Below are band gap and lattice parameter a of 11 crystals of the ReO3 type. They come from PBE calculations run in VASP 6.6.1.

```
crystal  band gap (eV)  a (Å)
AlF3              7.41   3.64
YF3               7.18   4.38
LuF3              7.17   4.25
LaF3              6.84   4.68
ScF3              6.09   4.07
InF3              3.58   4.19
SbF3              1.62   4.42
WS3               0.00   4.68
WSe3              0.00   4.94
MoO3              0.00   3.82
TcO3              0.00   3.75
```

The band gap in ScF3 6.09 eV, YF3 7.18 eV, LaF3 6.84 eV is not monotonic. Yet only one element changes, down its group. In these data, the band gap does not follow the lattice parameter a in any clear way. Averaged over the 7 crystals that contain fluorine, the band gap is 5.70 eV. The remaining crystals give 0.00 eV.